### Calculated values: volume per atom and density of crystals of two elements

We calculated the volume per atom and density of 18 crystals of two elements with LDA in the unnamed plane-wave code. The table collects the results. Unlike the other columns, the mean atomic mass follows directly from the formula.

| crystal | structure | volume per atom (Å³) | mean atomic mass (u) | density (g/cm³) |
|---|---|---|---|---|
| SiO2 | fluorite | 7.63 | 20.03 | 4.36 |
| Al2O3 | corundum | 8.32 | 20.39 | 4.07 |
| LaH3 | Fm-3m | 10.21 | 35.48 | 5.77 |
| CuO | Cccm | 10.28 | 39.77 | 6.42 |
| CuAu | P4/mmm | 13.78 | 130.26 | 15.70 |
| Ir2P | antifluorite | 13.91 | 138.47 | 16.53 |
| YN | rock salt | 14.00 | 51.46 | 6.11 |
| TiOs | CsCl type | 14.05 | 119.05 | 14.07 |
| MoGe2 | I4/mmm | 14.54 | 80.40 | 9.18 |
| SiO2 | P2_13 | 14.60 | 20.03 | 2.28 |
| Ti3Zn | Cu3Au type | 14.94 | 52.25 | 5.81 |
| ZrS | rock salt | 16.91 | 61.64 | 6.05 |
| MgS | zinc blende | 21.88 | 28.18 | 2.14 |
| PtSn2 | fluorite | 21.93 | 144.17 | 10.92 |
| KCl | rock salt | 28.07 | 37.27 | 2.21 |
| CaMg | R-3m | 30.19 | 32.19 | 1.77 |
| KBr | rock salt | 32.39 | 59.50 | 3.05 |
| KI | rock salt | 39.71 | 83.00 | 3.47 |

In general, the mean atomic mass is higher for crystals whose density is higher. One exception is CuO, whose density (6.42 g/cm³) is higher than that of KI (3.47 g/cm³) while its mean atomic mass (39.77 u) is lower than that of KI (83.00 u). KI is less dense than CuO despite its heavier atoms because they take up more room, 39.71 Å³ per atom against 10.28 Å³.